# Elastic constant C33, bulk modulus, Poisson's ratio and formation energy for crystals that contain selenium

For 9 crystals that contain selenium we calculated the elastic constant C33, bulk modulus, Poisson's ratio and formation energy with SevenNet-l3i5 in SevenNet 0.13.0. The values are set out in the following table.

| crystal | structure | C33 (GPa) | bulk modulus (GPa) | Poisson's ratio | formation energy (eV/atom) |
|---|---|---|---|---|---|
| BaPt2Se3 | P4_12_12 | 57 | 45.9 | 0.440 | -0.90 |
| ZrCdCu2Se4 | I-42m | 68 | 53.5 | 0.403 | -0.57 |
| AlAg2BSe4 | I-4 | 65 | 57.6 | 0.372 | -0.35 |
| Hg2SeS | P6_3mc | 72 | 45.5 | 0.372 | -0.17 |
| Zn2Cd2SeS3 | P3m1 | 108 | 56.0 | 0.360 | -0.67 |
| Tl3BiSe3 | R3m | 12 | 10.7 | 0.357 | -0.36 |
| MgZnCdSe3 | P3m1 | 81 | 47.2 | 0.340 | -0.85 |
| Pb3SeS2 | I4/mmm | 110 | 49.8 | 0.334 | -0.55 |
| Rh3Ge2Se2 | R-3m | 236 | 76.3 | 0.326 | -0.28 |

- At the top of the range for elastic constant C33 is Rh3Ge2Se2, with 236 GPa. At the bottom is Tl3BiSe3, with 12 GPa.
- On the whole, crystals with a higher elastic constant C33 have a lower Poisson's ratio.
- Compare ZrCdCu2Se4 with Tl3BiSe3: elastic constant C33 68 GPa against 12 GPa, Poisson's ratio 0.403 against 0.357. Here the higher elastic constant C33 comes with a higher Poisson's ratio, contrary to the tendency.